### The maximum atomic spin moment and degree of spin polarisation near the Fermi level of crystals that contain ruthenium

For 11 crystals that contain ruthenium, the following table gives the maximum atomic spin moment and degree of spin polarisation near the Fermi level. All values were calculated with LAK, using VASP 6.6.1. Before these calculations, the structures were relaxed with PBEsol.

```
crystal             max. spin moment of an atom (μB)  degree of spin polarisation (%)
FeRu2Sn (Heusler)                              3.370                                4
CoNiRu (I4mm)                                  2.023                               22
AgRu (Cmmm)                                    1.505                               22
Co3Ru (R-3m)                                   1.989                               26
NbRu2N3 (I4/mmm)                               0.425                               57
Hf2VRu2N5 (I4/mmm)                             1.401                               64
RuPbO3 (I4/mcm)                                1.362                               65
Ba2TaRuO6 (P4/mmm)                             0.791                               86
BaSrRu2O6 (Imm2)                               1.373                               96
Sr2NbRuO6 (P4/mmm)                             0.796                               99
La2AlRuO6 (Fm-3m)                              0.749                              100
```

Of all the crystals listed, FeRu2Sn has the largest maximum atomic spin moment (3.370 μB) and NbRu2N3 the smallest (0.425 μB). On the whole, the maximum atomic spin moment is smaller where the degree of spin polarisation near the Fermi level is higher, though the tendency is not without exceptions. An exception is BaSrRu2O6: its degree of spin polarisation near the Fermi level is higher than that of NbRu2N3 (96 % against 57 %), yet its maximum atomic spin moment is larger (1.373 μB against 0.425 μB). Among the crystals listed, 5 contain oxygen. Their maximum atomic spin moment averages 1.014 μB, compared with 1.786 μB for the others.